We ran WC calculations in GPAW for 9 films that contain antimony, and the table gives their minimum direct gap and electron affinity. These calculations start from structures that had already been relaxed with r2SCAN.

```
crystal,crystal structure,film,minimum direct gap (eV),electron affinity (eV)
Al2InSb3(100),I-4m2,11.1 Å,0.9,4.197
InAlSb2(11-20),P3m1,4.5 Å,1.5,3.761
AlGaSbAs(11-20),R3m,8.3 Å,1.1,4.092
InSb(11-20),wurtzite,4.6 Å,1.4,3.477
Ga5Sb3As2(100),Imm2,4.2 Å,1.4,3.686
GaIn2SbAs2(010),Imm2,12.9 Å,0.5,4.069
B3SbAs2(11-20),P3m1,3.5 Å,1.5,3.939
PbSbS2Br(100),C2/m,6.8 Å,0.5,4.627
Ge2BiSbTe5(010),Cm,9.1 Å,0.2,4.363
```

Crystals with a larger electron affinity mostly have a smaller minimum direct gap. An exception appears with InAlSb2(11-20) (electron affinity 3.761 eV, minimum direct gap 1.5 eV) and InSb(11-20) (electron affinity 3.477 eV, minimum direct gap 1.4 eV): the crystal with the larger electron affinity, InAlSb2(11-20), has the larger minimum direct gap.